For 8 crystals that contain antimony we calculated volume per atom and minimum direct gap with PBEsol, using Quantum ESPRESSO 7.5, and collected the results in the table. The mean atomic mass is fixed by the chemical formula rather than computed.

```
crystal	structure	volume per atom (Å³)	minimum direct gap (eV)	mean atomic mass (u)
LiNbAlSbO6	Pm	11.87	2.887	34.46
TlSbO3	R-3	17.71	2.447	74.83
OsSbS	P2_1/c	18.33	1.323	114.68
B5SbAs2P2	I-4m2	13.55	0.260	38.76
BaSrScSbO6	R3	13.37	3.634	48.77
Al2In3Sb5	Imm2	32.18	0.310	100.72
NaSb	P2_1/c	29.01	0.588	72.38
InAlSb2	I-42d	31.59	0.556	96.33
```

Al2In3Sb5 tops the table in volume per atom with 32.18 Å³, while LiNbAlSbO6 comes last with 11.87 Å³. In most pairs, the crystal with the higher mean atomic mass also has the larger volume per atom. Compare OsSbS with InAlSb2. With 114.68 u, OsSbS has a higher mean atomic mass than InAlSb2 (96.33 u), and still its volume per atom of 18.33 Å³ is smaller than that of InAlSb2, which is 31.59 Å³. For the 3 crystals that contain oxygen, the mean volume per atom is 14.32 Å³. For all other crystals it is 24.93 Å³.